The table lists the maximum zone-centre phonon frequency without LO shift and band gap of 8 crystals of space group I4_1/amd, as calculated at the PBE level with GPAW.

| crystal | max. phonon at Γ, no LO shift (cm⁻¹) | band gap (eV) |
|---|---|---|
| In | 109.20 | 0.0 |
| Sn | 122.51 | 0.0 |
| Ge | 162.98 | 0.0 |
| CsReSe4 | 325.25 | 0.6 |
| Si | 327.25 | 0.0 |
| YInN2 | 479.46 | 1.1 |
| ZrO2 | 581.48 | 3.9 |
| YAlN2 | 626.22 | 1.2 |

A tendency is observed for the maximum zone-centre phonon frequency without LO shift to be higher where the band gap is larger. A departure from this tendency is seen for CsReSe4 and Si. Although the band gap of CsReSe4 (0.6 eV) is larger than that of Si (0.0 eV), its maximum zone-centre phonon frequency without LO shift is lower, at 325.25 cm⁻¹ against 327.25 cm⁻¹.

Band gaps calculated with PBE are usually smaller than measured ones.